Listed below are the mean nearest-neighbour distance, density and minimum direct gap of 7 crystals that contain gallium. All values were calculated with revPBE using VASP 6.6.1.

```
crystal	mean nearest-neighbour distance (Å)	density (g/cm³)	minimum direct gap (eV)
Ga4InP5 (I-4m2)	2.4244	4.08	1.1
GaP (wurtzite)	2.3951	3.94	1.3
YSc2GaN4 (I4/mmm)	2.2080	5.15	0.6
ScGaN2 (C2/m)	2.1648	5.42	1.4
Y2GaInO6 (P-6m2)	2.0957	5.48	2.4
GaAl3N4 (Pm-3m)	2.0715	4.83	1.8
Ga4InN5 (I-4m2)	2.0078	6.03	0.8
```

Where the density is higher, the mean nearest-neighbour distance is usually smaller. An exception is ScGaN2: its density is higher than that of GaAl3N4 (5.42 g/cm³ against 4.83 g/cm³), yet its mean nearest-neighbour distance is larger (2.1648 Å against 2.0715 Å).